### The formation energy and effective electron mass of crystals of space group Cm that contain oxygen

For 19 crystals of space group Cm that contain oxygen, the formation energy and effective electron mass were calculated with LDA using VASP, and the results are gathered in the following table. Unlike the other columns, the mean atomic mass is not calculated but simply follows from the formula of each crystal.

| crystal | formation energy (eV/atom) | mean atomic mass (u) | electron mass (mₑ) |
|---|---|---|---|
| La3LuO6 | -3.7939 | 68.8 | 1.311 |
| Sr2ZrHfS5O | -2.2049 | 62.1 | 0.325 |
| Ga2Cd3GeO8 | -1.6963 | 48.4 | 0.187 |
| ZrHfIn4Si2O14 | -2.7140 | 45.9 | 0.424 |
| Mg2ZnCd3O6 | -1.8756 | 45.6 | 0.157 |
| MgZnCdO3 | -1.9661 | 41.7 | 0.180 |
| Y4ZrHfSi2O14 | -3.7118 | 41.2 | 0.492 |
| In2SiGeO7 | -2.3015 | 40.2 | 0.310 |
| Mg2TiSn3O10 | -2.5333 | 38.3 | 0.466 |
| Mg2Zn3CdO6 | -2.0496 | 37.8 | 0.206 |
| Sc2GeSnO7 | -2.8253 | 35.7 | 0.510 |
| Al2GaInO6 | -2.6725 | 33.5 | 0.301 |
| Sc4ZrHfSi2O14 | -3.6498 | 33.2 | 2.198 |
| Mg2Zn3O5 | -2.2228 | 32.5 | 0.248 |
| ScGa2PO7 | -2.7555 | 29.8 | 0.465 |
| SiGeN2O | -1.4216 | 28.9 | 0.466 |
| Sc2AlGaO6 | -3.3028 | 28.3 | 0.561 |
| Sc2GaPO7 | -3.1595 | 27.5 | 2.463 |
| Na4SiGeO6 | -2.3552 | 24.1 | 0.444 |

Within this set, Sc2GaPO7 has the largest effective electron mass, at 2.463 mₑ, whereas Mg2ZnCd3O6 has the smallest effective electron mass, at 0.157 mₑ. As a rough tendency, rather than a strict rule, the effective electron mass is smaller for those crystals whose formation energy is higher.

An exception can be seen in SiGeN2O compared with Al2GaInO6, since SiGeN2O has a higher formation energy (-1.4216 eV/atom as opposed to -2.6725 eV/atom) but a larger effective electron mass (0.466 mₑ as opposed to 0.301 mₑ). The 5 crystals that contain scandium have a mean effective electron mass of 1.239 mₑ, while the remaining ones have a mean of 0.394 mₑ. A close match in formation energy does not guarantee a similar effective electron mass: Y4ZrHfSi2O14 and Sc4ZrHfSi2O14, with -3.7118 eV/atom and -3.6498 eV/atom, have an effective electron mass of 0.492 mₑ and 2.198 mₑ respectively.